Calculated formation energy and band gap of crystals that contain lanthanum

All values in the table were calculated with PBE+D3(BJ) in VASP and give the formation energy and band gap of 15 crystals that contain lanthanum.

| crystal | formation energy (eV/atom) | band gap (eV) |
|---|---|---|
| La2Si3O9 (P6_3/m) | -3.1678 | 4.49 |
| LiLaSO (P4/nmm) | -2.6166 | 3.17 |
| LaBiO3 (Pmm2) | -2.2504 | 1.26 |
| LaBr2 (P6_3/mmc) | -1.9595 | 0.00 |
| La2Se3 (R-3m) | -1.8906 | 1.84 |
| LaBiSe2O (P4/nmm) | -1.7813 | 0.74 |
| La4Te3S3 (R3m) | -1.7509 | 0.88 |
| LiLaBr4 (R-3m) | -1.7359 | 1.87 |
| LaYGeI2 (P2/m) | -1.4480 | 0.15 |
| LaNbS4 (Cm) | -1.2333 | 0.00 |
| LaVBr2N2 (Pmm2) | -1.1107 | 0.00 |
| LaLuTe6 (Amm2) | -0.9773 | 0.00 |
| LaVTe2Se2 (P-6m2) | -0.6983 | 0.00 |
| LaSbI2N2 (Pmm2) | -0.5241 | 0.00 |
| LaZn (CsCl type) | -0.2953 | 0.00 |

In general, the band gap is smaller for crystals whose formation energy is higher. One exception is LiLaBr4, whose formation energy (-1.7359 eV/atom) is higher than that of LaBr2 (-1.9595 eV/atom) while its band gap (1.87 eV) is larger than that of LaBr2 (0.00 eV). Crystals that contain oxygen (4 in the table) average -2.4540 eV/atom in formation energy, the others -1.2385 eV/atom. Of all entries, LaZn has the highest formation energy and La2Si3O9 the lowest formation energy, with -0.2953 eV/atom and -3.1678 eV/atom.